Below are the formation energy and minimum direct gap of 14 crystals of space group Imm2. These were computed, not measured. We used PBE as run in GPAW.

| crystal | formation energy (eV/atom) | minimum direct gap (eV) |
|---|---|---|
| ZnCdHgTe3 | −0.364 | 0.18 |
| Al2Ga2InSb5 | −0.159 | 0.19 |
| Ge3Sn3N8 | 0.230 | 0.24 |
| InSbTeS2 | −0.156 | 0.27 |
| Sc2GeTe3S | −0.892 | 0.40 |
| Si3Ge | 0.029 | 0.42 |
| Pb5Se2S3 | −0.549 | 0.47 |
| Al2Ga3As5 | −0.400 | 0.76 |
| Ge5Se2S3 | −0.227 | 0.81 |
| Sc2AlIn2N5 | −0.747 | 1.42 |
| Sr2ScBiO6 | −2.381 | 2.09 |
| CsTlBrF2 | −1.884 | 2.55 |
| Mg3ZnO4 | −2.327 | 2.73 |
| SiGeO4 | −2.060 | 3.96 |

The highest formation energy belonged to Ge3Sn3N8. It came to 0.230 eV/atom. The lowest belonged to Sr2ScBiO6, at −2.381 eV/atom. Formation energy and minimum direct gap tended to move in opposite directions. A higher formation energy usually came with a smaller minimum direct gap. An exception appeared with Si3Ge. Its formation energy of 0.029 eV/atom exceeded the −0.364 eV/atom of ZnCdHgTe3. Its minimum direct gap of 0.42 eV was nonetheless larger than that of ZnCdHgTe3, which was 0.18 eV. Ge5Se2S3 was another exception. Its formation energy was higher than that of Sc2GeTe3S (−0.227 eV/atom against −0.892 eV/atom). Yet its minimum direct gap was larger than that of Sc2GeTe3S (0.81 eV against 0.40 eV). The mean formation energy was −2.256 eV/atom for the 3 crystals that contain oxygen. It was −0.465 eV/atom for all other crystals.